The table lists the mean nearest-neighbour distance and surface energy of 15 films with (001) faces that contain silicon, calculated with PET-OMat-S in UPET 0.3.1.

```
crystal        crystal structure    film  mean nearest-neighbour distance (Å)  surface energy (J/m²)
NbSi2(001)                I4/mmm  12.2 Å                                2.602                   1.77
Ti2MoSi6(001)               C222  19.4 Å                                2.543                   1.71
Si(001)                 I4_1/amd   5.3 Å                                2.389                   0.60
CoNiSi2(001)                P2_1  13.4 Å                                2.311                   1.14
BaSi(001)                   Cmcm  22.5 Å                                2.915                   0.46
NiPdSi2(001)                P2_1   9.3 Å                                2.392                   0.58
IrSi(001)                   Pnma   9.5 Å                                2.384                   1.94
CoNiSi4(001)                C2/m  12.9 Å                                2.305                   1.59
TaW2Si6(001)                Fmmm  13.8 Å                                2.595                   2.01
CeFeNiSi(001)               Cmcm   6.0 Å                                2.402                   1.68
Ru2SiGe(001)                P2_1  14.5 Å                                2.411                   2.03
HfSi(001)                   Pnma  12.9 Å                                2.572                   2.21
SiN2(001)                   Pa-3   6.7 Å                                1.605                   2.07
HfTa2Si6(001)               C222  19.9 Å                                2.586                   1.89
MnSi(001)                  P2_13   6.8 Å                                2.354                   2.06
```

- BaSi(001) shows the largest mean nearest-neighbour distance in the table (2.915 Å), while SiN2(001) shows the smallest mean nearest-neighbour distance (1.605 Å).
- Knowing the surface energy of one of these crystals gives little indication of its mean nearest-neighbour distance.
- Although their surface energy is almost equal (2.07 J/m² for SiN2(001), 2.06 J/m² for MnSi(001)), the two crystals differ markedly in mean nearest-neighbour distance, with 1.605 Å and 2.354 Å.